## Density and volume per atom of crystals of three elements from calculation

We calculate the density and volume per atom of 9 crystals of three elements with PET-OMAD-S, using UPET, and collect the results in the table below. The formula alone fixes the mean atomic mass, so this column does not come from the calculations.

| crystal | density (g/cm³) | mean atomic mass (u) | volume per atom (Å³) |
|---|---|---|---|
| CsSnI3 (cubic perovskite) | 4.6 | 126.46 | 45.8 |
| Sc3GaN4 (C2/m) | 5.0 | 32.58 | 10.7 |
| AlIn2As3 (Imm2) | 5.1 | 80.23 | 26.3 |
| ScInSe3 (I-4m2) | 5.1 | 79.34 | 25.8 |
| Zr2AlB6 (R-3m) | 5.2 | 30.48 | 9.7 |
| CdHg3Te4 (P-43m) | 7.4 | 153.07 | 34.5 |
| TaBO4 (I4_1/amd) | 8.0 | 42.63 | 8.8 |
| AgAuO (Cmme) | 10.4 | 106.95 | 17.1 |
| Hf3W3Bi2 (R32) | 16.4 | 188.12 | 19.1 |

The volume per atom ranges from 8.8 Å³ for TaBO4 up to 45.8 Å³ for CsSnI3. In general, a larger volume per atom goes with a higher mean atomic mass in this table. Compare CsSnI3 and Hf3W3Bi2: the volume per atom is 45.8 Å³ for CsSnI3 and 19.1 Å³ for Hf3W3Bi2, while the mean atomic mass is 126.46 u and 188.12 u. So CsSnI3 has the larger volume per atom but a lower mean atomic mass.